# Crystals of two elements and their calculated density, mean nearest-neighbour distance and band gap

For this part of the work we calculated the density, mean nearest-neighbour distance and band gap of 14 crystals of two elements, using PBEsol+U as implemented in the unnamed plane-wave code, and the results are collected in the table below. We list the mean atomic mass only for reference, since it follows from the chemical formula and not from the calculations.

| crystal | mean atomic mass (u) | density (g/cm³) | mean nearest-neighbour distance (Å) | band gap (eV) |
|---|---|---|---|---|
| HfO2 (P4_2/mnm) | 70.2 | 9.3 | 2.0836 | 3.89 |
| GdPt3 (Cu3Au type) | 185.6 | 18.0 | 2.8906 | 0.00 |
| Li2S (P6_3/mmc) | 15.3 | 1.9 | 2.4593 | 3.45 |
| GeO2 (rutile) | 34.9 | 6.1 | 1.8844 | 1.57 |
| MnSe (rock salt) | 67.0 | 5.5 | 2.7303 | 1.38 |
| SiO2 (P4_2/mnm) | 20.0 | 4.2 | 1.7655 | 5.35 |
| PrO2 (fluorite) | 57.6 | 7.1 | 2.3550 | 0.00 |
| SiO2 (rutile) | 20.0 | 4.2 | 1.7655 | 5.35 |
| GdIr3 (Cu3Au type) | 183.5 | 18.7 | 2.8468 | 0.00 |
| Cu2S (Cmcm) | 53.1 | 5.5 | 2.2104 | 0.34 |
| GdRu3 (Cu3Au type) | 115.1 | 11.9 | 2.8332 | 0.00 |
| SnO2 (rutile) | 50.2 | 6.9 | 2.0659 | 0.92 |
| ZnTe (zinc blende) | 96.5 | 5.7 | 2.6321 | 1.30 |
| MnS (R-3m) | 43.5 | 4.1 | 2.6056 | 2.17 |

As the mean atomic mass becomes higher, the band gap generally becomes smaller, though a few crystals may depart from this pattern. The comparison between HfO2 and SnO2 runs the other way. Although the mean atomic mass of HfO2 is higher, at 70.2 u against 50.2 u, its band gap is larger, at 3.89 eV against 0.92 eV. The values SiO2 (rutile) 5.35 eV, GeO2 1.57 eV, SnO2 0.92 eV show the band gap falling with every step down the group of the one element that changes. The 3 crystals that contain gadolinium have a mean band gap of 0.00 eV, against 2.34 eV for the remaining ones.